## A table of Young's modulus, longitudinal speed of sound and Poisson's ratio for crystals of three elements

Below are 13 crystals of three elements. For each one the table gives the Young's modulus, longitudinal speed of sound and Poisson's ratio, as calculated with HSE06 in the unnamed code.

```
crystal          structure  Young's modulus (GPa)  longitudinal speed of sound (km/s)  Poisson's ratio
Mg3CdS4              P-43m                   55.0                               5.572             0.35
Si3Sn3N8              Imm2                  332.8                               8.224             0.27
BaSiO3    cubic perovskite                  345.6                               7.771             0.23
SrTiO3                 R3m                  175.6                               6.793             0.30
Ge3Sn3N8              Imm2                  325.3                               7.417             0.25
Sc2AlN3             I4/mmm                  414.3                              10.379             0.19
Sc2InN3             I4/mmm                  344.2                               8.234             0.22
Lu4SeS3              Pm-3m                  103.4                               4.148             0.33
MgCdS2               P-4m2                   53.4                               4.969             0.35
CdBiO3                  R3                  101.5                               4.389             0.35
BaGeO3    cubic perovskite                  303.8                               6.906             0.21
Y3InN                Pm-3m                  170.7                               5.627             0.19
LiTaO3    cubic perovskite                  294.9                               7.585             0.28
```

Crystals with a higher Poisson's ratio tend to have a lower Young's modulus, though there are exceptions. Exceptions exist. Take Si3Sn3N8: its Poisson's ratio, 0.27, is higher than that of Y3InN, 0.19. Yet its Young's modulus, 332.8 GPa, is higher than that of Y3InN, 170.7 GPa.